### Worked example: density, mean nearest-neighbour distance and minimum direct gap of crystals that contain oxygen

The table below lists the density, mean nearest-neighbour distance and minimum direct gap of 9 crystals that contain oxygen, all calculated with HSE12s in the unnamed plane-wave code.

| crystal | density (g/cm³) | mean nearest-neighbour distance (Å) | minimum direct gap (eV) |
|---|---|---|---|
| Al4CN2O (I-42m) | 3.199 | 1.90 | 3.7 |
| BaZn3O4 (Cmmm) | 5.319 | 2.08 | 2.1 |
| SrZn2O3 (Cmmm) | 5.328 | 2.04 | 2.9 |
| AlGaCu2O4 (R-3m) | 5.781 | 1.87 | 4.3 |
| Ga4CN2O (I-42m) | 5.979 | 1.95 | 3.1 |
| SrCd2O3 (Cmmm) | 6.195 | 2.22 | 2.5 |
| GeO2 (rutile) | 6.377 | 1.86 | 4.7 |
| AlGaAg2O4 (R-3m) | 6.867 | 1.99 | 4.2 |
| AlGaAu2O4 (R-3m) | 10.074 | 1.98 | 2.7 |

The minimum direct gap ranges from 2.1 eV for BaZn3O4 up to 4.7 eV for GeO2. On the whole, the mean nearest-neighbour distance decreases as the minimum direct gap increases. Not every pair follows this. Although AlGaAg2O4 has a larger minimum direct gap than Ga4CN2O (4.2 eV against 3.1 eV), its mean nearest-neighbour distance is larger (1.99 Å against 1.95 Å).